Using HISS within the unnamed code, we calculated the change in volume per atom, maximum atomic spin moment and gap between filled and empty levels of 7 point defects in crystals that contain phosphorus. The results are collected in the table.

| crystal | crystal structure | defect | change in volume (%) | max. spin moment of an atom (μB) | gap between filled and empty levels (eV) |
|---|---|---|---|---|---|
| Cu3PSe4 | I-42m | Mo-doped, cell of 40 atoms | 1.0 | 0.908 | 1.06 |
| Na3InP2O8 | C2/m | N-doped, cell of 42 atoms | 0.8 | 0.591 | 3.96 |
| MgSnAsP | I2_12_12_1 | Ge-doped, cell of 32 atoms | 0.5 | 0.354 | 0.85 |
| Ga7SbAs3P3 | Imm2 | Fe-doped, cell of 28 atoms | 0.4 | 3.879 | 0.65 |
| AlGaPN | Pmn2_1 | 12.5% Mn | -0.3 | 3.869 | 0.52 |
| Mg2InPN4 | Pmn2_1 | Ge-doped, cell of 64 atoms | -0.6 | 0.121 | 1.23 |
| CdSiP2 | I-42d | Fe-doped, cell of 40 atoms | -0.8 | 3.568 | 2.15 |

The present results reveal no clear association between change in volume per atom and maximum atomic spin moment. The change in volume per atom ranges from -0.8 % for Fe-doped CdSiP2 to 1.0 % for Mo-doped Cu3PSe4.